### Density of states near the Fermi level and work function for a set of films with (10-10) faces: calculated values

The table below lists the density of states near the Fermi level and work function of 8 films with (10-10) faces, calculated with r2SCAN in VASP. The atomic positions and cell parameters were fixed at the result of a preceding relaxation with PBEsol.

| crystal | crystal structure | film | DOS within 0.2 eV of the Fermi level (states/eV per atom) | work function (eV) |
|---|---|---|---|---|
| MnSb(10-10) | – | 10 Å, Sb at the surface | 0.39 | 4.7 |
| In(10-10) | P6_3/mmc | 11.4 Å | 0.46 | 3.9 |
| ZrN(10-10) | – | 11 Å, N at the surface | 0.33 | 4.0 |
| TiNbC2(10-10) | R-3m | 3.6 Å | 0.36 | 3.5 |
| HfNbC2(10-10) | R-3m | 3.7 Å | 0.28 | 3.1 |
| Y(10-10) | hcp | 6.2 Å | 1.35 | 3.3 |
| TiNb3Al2Ru6(10-10) | P-3m1 | 3.8 Å | 0.79 | 4.2 |
| In3Ni2(10-10) | P-3m1 | 11.3 Å | 0.47 | 4.5 |

No clear relation between the work function and the density of states near the Fermi level can be seen in this table. No crystal in the table exceeds the density of states near the Fermi level of Y(10-10), which is 1.35 states/eV per atom, and none falls below that of HfNbC2(10-10), which is 0.28 states/eV per atom.